In the following table, 11 crystals that contain cobalt are compared by their transverse speed of sound and shear modulus, each value calculated with MEAM in LAMMPS.

| crystal | transverse speed of sound (km/s) | shear modulus (GPa) |
|---|---|---|
| Co5Ni (P2/m) | 3.2 | 89.5 |
| FeCoNi (I4mm) | 2.9 | 70.2 |
| CoNi2 (CdI2 type) | 3.2 | 92.7 |
| Fe2Co4Ni (C2/m) | 2.9 | 70.7 |
| MnFeCoNi (P2/m) | 2.8 | 64.7 |
| Fe3Co2Ni (P2/m) | 2.8 | 65.9 |
| FeCo8 (I4/mmm) | 3.1 | 84.0 |
| Fe2CoNi2 (R-3m) | 2.9 | 69.7 |
| CoCu3 (Cu3Au type) | 2.7 | 64.3 |
| Al5CoNi4 (P4/mmm) | 3.6 | 78.3 |
| Co3Pd2 (C2/m) | 3.5 | 126.7 |

On the whole, a higher transverse speed of sound goes with a higher shear modulus in this table. Al5CoNi4 and CoNi2 run against this tendency: the transverse speed of sound of Al5CoNi4 is higher (3.6 km/s against 3.2 km/s), yet its shear modulus is lower (78.3 GPa against 92.7 GPa). Among these crystals, the highest transverse speed of sound belongs to Al5CoNi4 (3.6 km/s) and the lowest transverse speed of sound to CoCu3 (2.7 km/s).